# Calculated density, formation energy and mean nearest-neighbour distance of crystals that contain indium

For 11 crystals that contain indium, the density, formation energy and mean nearest-neighbour distance were calculated with PBEsol in GPAW and are given in the table. The mean atomic mass is given by the composition and needs no calculation. These results do not establish that every crystal listed can be synthesised. Some of the crystals are known only from calculations.

| crystal | structure | mean atomic mass (u) | density (g/cm³) | formation energy (eV/atom) | mean nearest-neighbour distance (Å) |
|---|---|---|---|---|---|
| InAg9AuSn | Pm | 116.8 | 11.1 | -0.05 | 2.886 |
| YIn3 | Cu3Au type | 108.3 | 7.6 | -0.51 | 3.220 |
| Ga2InBiAs2 | P3m1 | 102.2 | 6.2 | -0.13 | 2.527 |
| InCuB2C2 | P-3m1 | 37.3 | 6.1 | 0.32 | 1.939 |
| In4GeSb2Te | I-42m | 112.9 | 5.7 | -0.09 | 2.699 |
| LaInTeS | R3m | 103.3 | 5.5 | -1.20 | 3.026 |
| AlGa3In2Sb6 | Pmm2 | 99.7 | 5.4 | -0.10 | 2.681 |
| In8AsP7 | R3 | 75.6 | 5.4 | -0.11 | 2.536 |
| InAgAsCl | R3m | 83.3 | 5.1 | -0.29 | 2.537 |
| AlGaInAs3 | Pc | 72.7 | 4.9 | -0.30 | 2.482 |
| Al4GaInAs6 | C222 | 61.8 | 4.3 | -0.37 | 2.475 |

The mean nearest-neighbour distance ranges from 1.939 Å for InCuB2C2 to 3.220 Å for YIn3. Most crystals with a higher mean atomic mass also show a larger mean nearest-neighbour distance. An exception appears when InAg9AuSn is compared with YIn3. With a mean atomic mass of 116.8 u against 108.3 u, InAg9AuSn has the higher mean atomic mass, while its mean nearest-neighbour distance (2.886 Å) is smaller than that of YIn3 (3.220 Å). Another exception concerns Ga2InBiAs2 and InAgAsCl. The mean atomic mass of Ga2InBiAs2 is higher (102.2 u against 83.3 u), but its mean nearest-neighbour distance is smaller (2.527 Å against 2.537 Å for InAgAsCl).